### Surface energy, work function, density of states near the Fermi level and mean nearest-neighbour distance computed for films that contain tungsten

Calculations with PBEsol in GPAW were carried out for 11 films that contain tungsten, and the resulting surface energy, work function, density of states near the Fermi level and mean nearest-neighbour distance are tabulated below.

\begin{tabular}{lrrrrrr}
\hline
crystal & crystal structure & film & surface energy (J/m²) & work function (eV) & DOS within 0.2 eV of the Fermi level (states/eV per atom) & mean nearest-neighbour distance (Å) \\
\hline
TaW(100) & Cmmm & 9.6 Å & 3.8 & 4.112 & 1.24 & 2.70 \\
NbW2(10-10) & P-3m1 & 15.6 Å & 3.7 & 4.276 & 0.67 & 2.67 \\
NiW2(001) & I4/mmm & 8.3 Å & 3.6 & 4.029 & 1.06 & 2.45 \\
Ti2W3(100) & C2/m & 12.9 Å & 3.5 & 4.400 & 1.20 & 2.62 \\
V2W3(110) & C2/m & 4.1 Å & 3.5 & 4.484 & 1.15 & 2.39 \\
WMoSi4(110) & Cmme & 5.9 Å & 2.7 & 4.889 & 0.54 & 2.43 \\
CuW(100) & P4/nmm & 6.4 Å & 2.7 & 4.038 & 0.60 & 2.46 \\
W3Mo2Si10(001) & C2/m & 14.8 Å & 2.4 & 5.054 & 0.38 & 2.56 \\
WSiGe(100) & C2/m & 16.0 Å & 2.3 & 4.568 & 0.52 & 2.61 \\
TaWN2(11-20) & P3m1 & 4.5 Å & 1.6 & 3.537 & 0.37 & 1.99 \\
WMoO4(010) & Cmmm & 3.5 Å & 1.5 & 5.552 & 0.67 & 1.95 \\
\hline
\end{tabular}

The highest surface energy in the table is found for TaW(100) (3.8 J/m²), the lowest for WMoO4(010) (1.5 J/m²). A tendency is seen for the surface energy to be higher in crystals whose density of states near the Fermi level is higher. An exception is WMoO4(010): its density of states near the Fermi level is higher than that of W3Mo2Si10(001) (0.67 states/eV per atom against 0.38 states/eV per atom), yet its surface energy is lower (1.5 J/m² against 2.4 J/m²).